The following table contains 9 films with (110) faces. For each, the minimum direct gap and ionisation energy were computed with PBE+D3(BJ) in CP2K. The atomic positions and cell parameters were fixed at the result of a preceding relaxation with PBEsol.

| crystal | crystal structure | film | minimum direct gap (eV) | ionisation energy (eV) |
|---|---|---|---|---|
| BaSrBiCl(110) | P4/mmm | 6.6 Å | 0.819 | 3.30 |
| Ca2ZnN2(110) | I4/mmm | 10.0 Å | 1.139 | 3.55 |
| Rb4HCl3(110) | P4/mmm | 9.7 Å | 3.281 | 3.88 |
| LiAgTe(110) | half-Heusler | 11.5 Å | 1.149 | 4.35 |
| GaInP2(110) | Pmn2_1 | 10.7 Å | 1.337 | 4.66 |
| MgO(110) | rock salt | 16.4 Å | 2.121 | 4.77 |
| ZnSe2(110) | Pa-3 | 6.6 Å | 0.789 | 5.03 |
| BAs(110) | zinc blende | 11.8 Å | 1.266 | 5.05 |
| MgS(110) | rock salt | 11.0 Å | 1.618 | 5.31 |

In this table, the minimum direct gap shows no clear dependence on the ionisation energy. Of the crystals in the table, Rb4HCl3(110) has the largest minimum direct gap at 3.281 eV, and ZnSe2(110) the smallest at 0.789 eV.